Unnamed-code calculations with PBEsol gave the electron affinity, surface energy, band gap and mean nearest-neighbour distance of the 10 films with (11-20) faces that contain nitrogen in the table.

| crystal | crystal structure | film | electron affinity (eV) | surface energy (J/m²) | band gap (eV) | mean nearest-neighbour distance (Å) |
|---|---|---|---|---|---|---|
| Al3GaP2N2(11-20) | P3m1 | 8.7 Å | 4.15 | 0.48 | 1.0 | 2.04 |
| AlGaAsN(11-20) | P3m1 | 8.8 Å | 4.15 | 0.03 | 0.5 | 2.03 |
| AlInSbN(11-20) | P3m1 | 3.9 Å | 3.64 | 0.25 | 1.5 | 2.07 |
| Y3AlN4(11-20) | R-3m | 8.3 Å | 2.46 | 2.10 | 0.5 | 2.17 |
| GaN(11-20) | wurtzite | 11.1 Å | 4.13 | 1.87 | 1.8 | 1.91 |
| Ca2NCl(11-20) | R-3m | 7.2 Å | 1.63 | 0.99 | 1.3 | 2.39 |
| Sc2AlInN4(11-20) | R-3m | 4.7 Å | 3.46 | 2.57 | 0.4 | 2.04 |
| Sc3AlN4(11-20) | R-3m | 6.2 Å | 2.67 | 2.64 | 1.0 | 2.00 |
| Al4PN3(11-20) | P3m1 | 6.5 Å | 3.50 | 1.08 | 1.4 | 1.89 |
| Al2In2P3N(11-20) | P3m1 | 3.8 Å | 3.61 | 0.63 | 2.0 | 2.21 |

Crystals that contain gallium (3 in the table) average 4.14 eV in electron affinity, while the others average 3.00 eV. Crystals with a higher surface energy tend to have a smaller electron affinity.

An exception: Sc2AlInN4(11-20) has a higher surface energy than Ca2NCl(11-20) (2.57 J/m² against 0.99 J/m²), yet its electron affinity is larger (3.46 eV against 1.63 eV). A further exception is GaN(11-20) compared with Al2In2P3N(11-20). The surface energy of GaN(11-20) (1.87 J/m²) is higher than that of Al2In2P3N(11-20) (0.63 J/m²), but its electron affinity (4.13 eV) is larger than that of Al2In2P3N(11-20) (3.61 eV).